We calculated the formation energy and mean nearest-neighbour distance of 8 crystals of the Cu3Au type with PBEsol, running the calculations in VASP 6.6.1. The table gathers the results. Note the difference in origin: the mean atomic mass follows from the formula, not from the calculations.

| crystal | formation energy (eV/atom) | mean nearest-neighbour distance (Å) | mean atomic mass (u) |
|---|---|---|---|
| CaLi3 | 0.06 | 3.3477 | 15.2 |
| TmMg3 | -0.02 | 3.2968 | 60.5 |
| Ga3Rh | -0.17 | 2.7456 | 78.0 |
| Hf3Cu | 0.07 | 2.9748 | 149.8 |
| Ca3Li | 0.06 | 3.7104 | 31.8 |
| Nb3Ga | -0.15 | 2.8692 | 87.1 |
| AuBi3 | 0.15 | 3.3608 | 206.0 |
| Al3Ni | -0.21 | 2.6965 | 34.9 |

A crystal with a higher formation energy will, more often than not, also have a larger mean nearest-neighbour distance. The trend breaks for Hf3Cu and CaLi3: Hf3Cu has a higher formation energy (0.07 eV/atom, against 0.06 eV/atom for CaLi3), but the mean nearest-neighbour distance of Hf3Cu is smaller, at 2.9748 Å against 3.3477 Å.